We calculated the density, mean nearest-neighbour distance and effective hole mass of 12 crystals that contain magnesium with PBEsol+U, using VASP, and collected the results in the table below.

| crystal | density (g/cm³) | mean nearest-neighbour distance (Å) | hole mass (mₑ) |
|---|---|---|---|
| MgZnO2 (P-6m2) | 4.8 | 1.974 | 1.095 |
| Mg2SiGeP4 (I-4) | 2.7 | 2.330 | 0.335 |
| Mg2ZnHgTe2S2 (Fmm2) | 4.9 | 2.476 | 0.283 |
| Mg2ZnHgS4 (I-42m) | 4.2 | 2.370 | 0.458 |
| Mg2ZnCdTe4 (P3m1) | 4.8 | 2.729 | 0.311 |
| MgAs2O6 (C2/m) | 4.0 | 1.741 | 3.032 |
| BaSrMg4Sb4 (P2/m) | 4.4 | 2.977 | 0.217 |
| MgZnCo4O8 (F-43m) | 5.9 | 1.896 | 3.200 |
| Mg2ZnHgTe3S (Cm) | 5.2 | 2.511 | 0.287 |
| MgCd3Se2S2 (P3m1) | 4.7 | 2.546 | 0.351 |
| Mg3Cd2O5 (I4/mmm) | 5.6 | 2.160 | 0.682 |
| MgCr4CdSe8 (F-43m) | 5.2 | 2.559 | 0.469 |

The mean nearest-neighbour distance ranged from 1.741 Å for MgAs2O6 to 2.977 Å for BaSrMg4Sb4. The data showed a general tendency for the mean nearest-neighbour distance to be smaller where the effective hole mass was larger. Against this tendency, the effective hole mass of MgCr4CdSe8 (0.469 mₑ) exceeded that of Mg2SiGeP4 (0.335 mₑ), while the mean nearest-neighbour distance of MgCr4CdSe8, at 2.559 Å, was larger than that of Mg2SiGeP4, at 2.330 Å.